## Band gaps of selected crystals that contain lutetium

The following table summarizes calculated band gaps for 9 crystals that contain lutetium. The calculations employed mBJ as implemented in VASP 6.6.1. The crystal structures entering these calculations had been optimized with PBEsol. The mean atomic mass requires no calculation and is obtained from the chemical formula.

| crystal | structure | band gap (eV) | mean atomic mass (u) |
|---|---|---|---|
| LuScAl2O6 | Imm2 | 5.08 | 36.99 |
| LuScAl2O6 | I-42m | 4.33 | 36.99 |
| LuMgScO4 | I4mm | 3.83 | 44.03 |
| LuPO4 | P6_422 | 8.60 | 44.99 |
| LuY3O6 | R3 | 6.36 | 53.77 |
| Lu2AlGaO6 | Cm | 5.64 | 54.26 |
| LiLu4CuAg2S8 | Cm | 2.54 | 77.66 |
| Lu2O3 | P-3m1 | 6.07 | 79.59 |
| Lu2CuAgS4 | Pm | 2.33 | 81.20 |

Among the crystals considered, LuPO4 has the largest band gap (8.60 eV), while Lu2CuAgS4 has the smallest (2.33 eV). The band gap and the mean atomic mass do not appear to be correlated in any systematic way for these crystals.